# Table of band gap, lattice parameter a, birefringence and refractive index for crystals of space group P4_12_12

Listed below are 6 crystals of space group P4_12_12 with their band gap, lattice parameter a, birefringence and refractive index. All values were computed with PBEsol using Quantum ESPRESSO 7.5.

| crystal | band gap (eV) | a (Å) | birefringence, extraordinary less ordinary index | long-wavelength refractive index |
|---|---|---|---|---|
| PbF2 | 4.122 | 5.17 | 0.037 | 1.846 |
| SnF2 | 3.103 | 5.07 | 0.006 | 1.911 |
| CO2 | 6.545 | 4.03 | 0.003 | 1.817 |
| TiO2 | 3.325 | 5.90 | 0.000 | 1.791 |
| SiO2 | 5.587 | 5.03 | -0.004 | 1.509 |
| LiAlO2 | 4.640 | 5.18 | -0.021 | 1.669 |

A higher birefringence mostly goes with a higher refractive index in these crystals. A deviation: PbF2 has birefringence 0.037 and refractive index 1.846, while SnF2 has birefringence 0.006 and refractive index 1.911. Although the birefringence of PbF2 is higher, its refractive index is lower.